Results for crystals that contain chlorine: density, mean nearest-neighbour distance and band gap

For 12 crystals that contain chlorine, the table gives the density, mean nearest-neighbour distance and band gap calculated with PBE in the unnamed plane-wave code. No calculation is involved in the mean atomic mass, which is taken from the formula.

| crystal | structure | density (g/cm³) | mean nearest-neighbour distance (Å) | mean atomic mass (u) | band gap (eV) |
|---|---|---|---|---|---|
| Zn2BrCl3 | P-6m2 | 3.4 | 2.421 | 53 | 0.79 |
| Tl2Cd2I3Cl3 | P-4m2 | 4.8 | 2.939 | 112 | 0.75 |
| Li2BrCl | R-3m | 2.8 | 2.646 | 32 | 5.00 |
| Ca2BrCl3 | P-6m2 | 2.1 | 2.700 | 44 | 4.00 |
| Li6MnCl8 | Fm-3m | 2.3 | 2.561 | 25 | 2.29 |
| CsSn2Cl5 | I4/mcm | 3.4 | 2.787 | 68 | 3.07 |
| Rb2HfI2Cl4 | I4/mmm | 3.7 | 2.866 | 83 | 3.13 |
| Na3ScCl6 | P2_1/c | 2.2 | 2.600 | 33 | 4.01 |
| PbBrCl | Cmmm | 4.8 | 2.971 | 108 | 2.67 |
| Mn2AsCl | P-6m2 | 4.7 | 2.619 | 55 | 0.61 |
| Cs2PtBr3Cl3 | R3m | 4.2 | 2.736 | 90 | 1.75 |
| Ba2CaCl6 | I4/mmm | 3.2 | 2.871 | 59 | 4.68 |

Where the mean atomic mass is higher, the mean nearest-neighbour distance tends to be larger too. Against the tendency, Zn2BrCl3 has a higher mean atomic mass than Li2BrCl (53 u against 32 u) and still a mean nearest-neighbour distance that is smaller, 2.421 Å against 2.646 Å.

Typically, PBE underestimates band gaps relative to measurement.